## Computed band gaps of crystals that contain caesium

For 8 crystals that contain caesium, the table reports the band gaps. These are calculated values: Quantum ESPRESSO 7.5 was used with AM05 throughout. All crystal structures in this set come from an earlier relaxation with PBE. The mean atomic mass in the table is not a result of the calculations. It follows directly from the chemical formula.

| crystal | structure | mean atomic mass (u) | band gap (eV) |
|---|---|---|---|
| Cs2InCuBr6 | I4/mmm | 92.36 | 0.66 |
| Cs2InAuBr6 | I4/mmm | 105.70 | 0.96 |
| CsPbI3 | cubic perovskite | 144.16 | 1.46 |
| CsPbBr3 | cubic perovskite | 115.96 | 1.76 |
| CsPbCl3 | cubic perovskite | 89.29 | 2.15 |
| CsPbF3 | cubic perovskite | 79.42 | 2.90 |
| CsLiTa2O6 | R3m | 59.77 | 2.91 |
| CsLiSO4 | P6_3 | 33.70 | 5.49 |

Of all crystals in the table, CsLiSO4 has the largest band gap (5.49 eV) and Cs2InCuBr6 the smallest (0.66 eV). In most cases, a crystal whose band gap is larger has a mean atomic mass that is lower, although there are exceptions. Compare CsPbI3 with Cs2InCuBr6. Although CsPbI3 has the larger band gap (1.46 eV, against 0.66 eV for Cs2InCuBr6), its mean atomic mass of 144.16 u is higher than the 92.36 u of Cs2InCuBr6. Among the crystals, 3 contain bromine. Their mean band gap is 1.13 eV, compared with 2.98 eV for the others.